The linear thermal expansion coefficient at 300 K, shear modulus and elastic constant C11 shown here for 12 crystals that contain zirconium are calculated values. VASP was used, with PBEsol as the method.

| crystal | structure | linear thermal expansion at 300 K (×10⁻⁶/K) | shear modulus (GPa) | C11 (GPa) |
|---|---|---|---|---|
| ZrZnAg2 | Heusler | 14 | 26.5 | 135.17 |
| ZrTe | WC type | 8 | 63.0 | 144.58 |
| ZrAg | P4/nmm | 10 | 53.4 | 163.01 |
| ZrAl3 | Cu3Au type | 11 | 71.3 | 189.43 |
| ZrPdSn | half-Heusler | 8 | 61.7 | 202.70 |
| ZrCdO3 | R-3 | 8 | 45.8 | 268.41 |
| ZrMo2 | cubic Laves | 5 | 59.9 | 271.12 |
| ZrNbC | R3m | 5 | 43.0 | 303.34 |
| ZrW2 | cubic Laves | 5 | 90.2 | 332.58 |
| ZrSiO | P4/nmm | 9 | 120.9 | 337.43 |
| ZrOs2 | P6_3/mmc | 6 | 97.4 | 443.44 |
| ZrHf2C3 | P-3m1 | 5 | 182.2 | 484.92 |

Among the listed crystals, the shear modulus is highest for ZrHf2C3, at 182.2 GPa, and lowest for ZrZnAg2, at 26.5 GPa. When the crystals are compared by elastic constant C11, those with the higher values are mostly found to have a higher shear modulus too. This does not hold for every pair. ZrNbC has a higher elastic constant C11 than ZrTe (303.34 GPa against 144.58 GPa), but a lower shear modulus (43.0 GPa against 63.0 GPa). Likewise, ZrMo2 is found to have a higher elastic constant C11 than ZrAl3 (271.12 GPa and 189.43 GPa, respectively), yet a shear modulus that is lower (59.9 GPa and 71.3 GPa).